Maximum atomic spin moment and gap between filled and empty levels in a set of point defects in crystals that contain oxygen

Using GPAW with PBEsol, we calculated the maximum atomic spin moment and gap between filled and empty levels for 11 point defects in crystals that contain oxygen. The table shows what came out.

| crystal | crystal structure | defect | max. spin moment of an atom (μB) | gap between filled and empty levels (eV) |
|---|---|---|---|---|
| HfO2 | P4_2/nmc | La-doped, +0.5% biaxial strain in the (001) plane, cell of 24 atoms | 0.06 | 0.000 |
| ZnGeO3 | R-3 | Zn vacancy, cell of 39 atoms | 0.09 | 0.000 |
| Mg3ZnO4 | C2/m | Zn vacancy, cell of 31 atoms | 0.10 | 0.000 |
| Si2SnO6 | C2 | Al-doped, cell of 36 atoms | 0.11 | 0.000 |
| SnSiO4 | I-4 | Bi-doped, cell of 30 atoms | 0.12 | 0.269 |
| GeO2 | P3_221 | 16.7% Al | 0.16 | 0.018 |
| AlIn2Cu3O6 | P-3m1 | Al vacancy, cell of 47 atoms | 0.21 | 0.000 |
| Si2N2O | Cmc2_1 | 16.7% P | 0.29 | 0.779 |
| HfTiAl4O10 | Amm2 | Al vacancy (site 1 of 2), cell of 47 atoms | 0.39 | 0.153 |
| CdH2O2 | Cm | Cu-doped, cell of 30 atoms | 0.61 | 0.827 |
| V2NiTe2O10 | P-1 | O vacancy (next to 1 Te and 2 V), cell of 29 atoms | 1.49 | 0.614 |

On the whole, the maximum atomic spin moment goes up with the gap between filled and empty levels: where the gap between filled and empty levels is larger, the maximum atomic spin moment tends to be larger too. The tendency does not hold everywhere. Compare Bi-doped SnSiO4 and the Al vacancy in AlIn2Cu3O6: the gap between filled and empty levels is 0.269 eV for Bi-doped SnSiO4 and 0.000 eV for the Al vacancy in AlIn2Cu3O6, while the maximum atomic spin moment is 0.12 μB for Bi-doped SnSiO4 and 0.21 μB for the Al vacancy in AlIn2Cu3O6, so the maximum atomic spin moment of Bi-doped SnSiO4 is smaller.